**Data on formation energy and elastic constant C11 for crystals that contain tin**

Using UPET at the PET-OMat-S+D3(BJ) level, we calculated the formation energy and elastic constant C11 of 8 crystals that contain tin. The table summarizes the results. The mean atomic mass requires no calculation, as the formula determines it.

```
crystal      structure  formation energy (eV/atom)  C11 (GPa)  mean atomic mass (u)
Sn3N4            I-43d                        0.14       81.0                  58.9
SiGeSn2            R3m                        0.09       99.7                  84.5
SnSb2Te2Se2        R3m                       -0.25       66.8                 110.8
GeSn3Se6S2       P-3m1                       -0.35       99.3                  80.6
Sn3Se4S2            R3                       -0.43      110.0                  81.8
SnSeS             P3m1                       -0.45      112.8                  76.6
Pt2SnS6          P-3m1                       -0.50      176.4                  77.9
HfSnS4            P3m1                       -1.12      137.6                  70.9
```

With 176.4 GPa, Pt2SnS6 shows the highest elastic constant C11. SnSb2Te2Se2 shows the lowest, with 66.8 GPa. Crystals with a higher formation energy tend to have a lower elastic constant C11. Compared with SnSb2Te2Se2, Sn3N4 has a higher formation energy, 0.14 eV/atom against -0.25 eV/atom, and nevertheless a higher elastic constant C11, 81.0 GPa against 66.8 GPa.